### Density, density of states near the Fermi level and mean nearest-neighbour distance results for crystals of four elements

Calculations with r2SCAN+D3(BJ)+SOC in the unnamed plane-wave code were carried out for 9 crystals of four elements. The table lists the resulting density, density of states near the Fermi level and mean nearest-neighbour distance. The mean atomic mass listed was obtained from the formula of each crystal.

```
crystal      structure  density (g/cm³)  DOS within 0.2 eV of the Fermi level (states/eV per atom)  mean nearest-neighbour distance (Å)  mean atomic mass (u)
ZrNb2CN2        I4/mmm            7.758                                                      0.372                                 2.20                    53
Nb2MoCN2        I4/mmm            8.388                                                      0.507                                 2.13                    54
HfTi2VN4          Pmm2            8.159                                                      0.531                                 2.11                    48
Zr3Ti3SiGe2      P-62m            6.173                                                      0.553                                 2.67                    66
HfTi2MoN4         Pmm2            8.838                                                      0.470                                 2.14                    53
Nb2VCN2         I4/mmm            7.450                                                      0.480                                 2.09                    46
Ti3Ta3SiGe2      P-62m           10.052                                                      0.734                                 2.57                    96
Ti2VMoN2          Imm2            6.405                                                      0.634                                 2.00                    45
ZrHfTi2N4         Pmm2            8.283                                                      0.277                                 2.17                    53
```

The highest density of states near the Fermi level in the table belonged to Ti3Ta3SiGe2, at 0.734 states/eV per atom, and the lowest to ZrHfTi2N4, at 0.277 states/eV per atom. The data showed no consistent trend between the mean atomic mass and the density of states near the Fermi level. No conclusion was drawn on whether all listed crystals could be made, since calculations of this kind did not address that, and some were hypothetical.